Calculated band gap and lattice parameter a of crystals of space group P3m1

For 6 crystals of space group P3m1, I calculated the band gap and lattice parameter a with PBEsol+D3(BJ)-ATM as implemented in the unnamed plane-wave code. The results are collected in the following table. The column with the mean atomic mass is determined by the formula of each crystal rather than by the calculations.

```
crystal   band gap (eV)  a (Å)  mean atomic mass (u)
Al2AsP            1.478   3.90                    40
TiPtSe3S          0.000   3.56                    85
Al3AsP2           1.179   3.89                    36
Ga3AsP2           1.227   3.87                    58
VPtSe3S           0.000   3.54                    86
In3AsP2           0.280   4.17                    80
```

There is a general tendency for the band gap to be smaller when the mean atomic mass is higher. This does not hold for Al2AsP and Al3AsP2. Although the mean atomic mass of Al2AsP is higher (40 u compared with 36 u), its band gap of 1.478 eV is larger than the 1.179 eV of Al3AsP2.